### Outward shift of the neighbours and maximum shift of a host atom of point defects in crystals that contain silicon

Below are the calculated outward shift of the neighbours and maximum shift of a host atom of 7 point defects in crystals that contain silicon. The calculations used MACE-MPA-0+D3(BJ) as implemented in MACE 0.3.16.

```
crystal,crystal structure,defect,mean outward shift of neighbours (Å),max. shift of a host atom (Å)
SrCaSi,Pnma,"Ca-on-Sr antisite, cell of 24 atoms",-0.02,0.1
TiPtSi,Pnma,"Pt-on-Ti antisite, cell of 24 atoms",0.00,0.1
SiO2,rutile,"Si vacancy, cell of 23 atoms",0.10,0.1
Si4SnC5,R3m,"C vacancy (site 5 of 5), cell of 29 atoms",-0.12,0.2
SiSnC2,P3m1,"C vacancy (site 4 of 6), cell of 35 atoms",-0.15,0.2
Si2SnC3,P3m1,"C-on-Si antisite (site 2 of 2), cell of 24 atoms",-0.20,0.2
SiGeSn2O8,I-4,"Si-on-Sn antisite (8-fold site), cell of 24 atoms",-0.07,0.4
```

- In most pairs of crystals, the one with the larger outward shift of the neighbours has the smaller maximum shift of a host atom.
- A departure from this pattern is seen for the Si-on-Sn antisite in SiGeSn2O8 and the C vacancy in SiSnC2. Their outward shifts of the neighbours are -0.07 Å and -0.15 Å, so the Si-on-Sn antisite in SiGeSn2O8 has the larger outward shift of the neighbours, but the maximum shifts of a host atom are 0.4 Å and 0.2 Å, so the maximum shift of a host atom of the Si-on-Sn antisite in SiGeSn2O8 is larger.
- Among the 4 crystals that contain tin, the outward shift of the neighbours averages -0.14 Å. For the remaining crystals, the average is 0.03 Å.
- Among these crystals, the Si vacancy in SiO2 has the largest outward shift of the neighbours, 0.10 Å, and the C-on-Si antisite in Si2SnC3 has the smallest, -0.20 Å.